**Table of band gap and mean nearest-neighbour distance for crystals that contain silver**

The table lists the band gap and mean nearest-neighbour distance of 8 crystals that contain silver, calculated with HSE06 in the unnamed code. Whether each of these crystals can be made is not shown by calculations of this kind. Some of them exist only on paper.

```
crystal         structure  band gap (eV)  mean nearest-neighbour distance (Å)
Al5Ag                Pmmm            0.0                               2.8224
Co2Cu2AgAuSn2        Pmmm            0.0                               2.6367
Ni4AgSn2Sb         I4/mmm            0.0                               2.5532
Cu3Ag              I4/mmm            0.0                               2.6695
Al3AgAsPTe2    I2_12_12_1            1.4                               2.5149
ZnAg2SnS4           I-42m            1.4                               2.4260
BeAg2SnS4             I-4            2.1                               2.2686
ScAgS2               P3m1            2.6                               2.5179
```

Crystals with a larger mean nearest-neighbour distance mostly have a smaller band gap, though not without exception. Compare ScAgS2 and ZnAg2SnS4: the mean nearest-neighbour distance is 2.5179 Å for ScAgS2 and 2.4260 Å for ZnAg2SnS4, yet the band gap of ScAgS2, 2.6 eV, is larger than that of ZnAg2SnS4, 1.4 eV.